What follows is a table of 12 crystals of space group R3m together with their band gap, volume per atom and formation energy. The values are not measured but calculated, using SCAN as implemented in VASP 6.6.1.

<table>
<tr><th>crystal</th><th>band gap (eV)</th><th>volume per atom (Å³)</th><th>formation energy (eV/atom)</th></tr>
<tr><td>K2IBrO6</td><td>3.29</td><td>16.96</td><td>-0.96</td></tr>
<tr><td>Ca2TeSe</td><td>2.97</td><td>39.33</td><td>-1.74</td></tr>
<tr><td>RbLuAsI</td><td>2.47</td><td>33.74</td><td>-1.36</td></tr>
<tr><td>Al4InP5</td><td>1.40</td><td>21.37</td><td>-0.65</td></tr>
<tr><td>Zr4NiPt3Ge4</td><td>1.08</td><td>18.57</td><td>-1.21</td></tr>
<tr><td>Hf4NiPt3Ge4</td><td>1.01</td><td>18.06</td><td>-1.17</td></tr>
<tr><td>Ti4NiPt3Ge4</td><td>1.00</td><td>16.54</td><td>-1.08</td></tr>
<tr><td>Zn2TeSe</td><td>0.96</td><td>25.34</td><td>-0.60</td></tr>
<tr><td>Ge9Sn</td><td>0.00</td><td>24.13</td><td>0.03</td></tr>
<tr><td>InBSbN</td><td>0.00</td><td>17.26</td><td>0.05</td></tr>
<tr><td>NbCrCN</td><td>0.00</td><td>10.04</td><td>-0.71</td></tr>
<tr><td>Ge9Pb</td><td>0.00</td><td>24.63</td><td>0.08</td></tr>
</table>

The volume per atom and the band gap of these crystals do not appear to be related in any clear way. With respect to volume per atom, K2IBrO6 and InBSbN are almost alike, at 16.96 Å³ and 17.26 Å³, yet the band gap is 3.29 eV for the one and 0.00 eV for the other.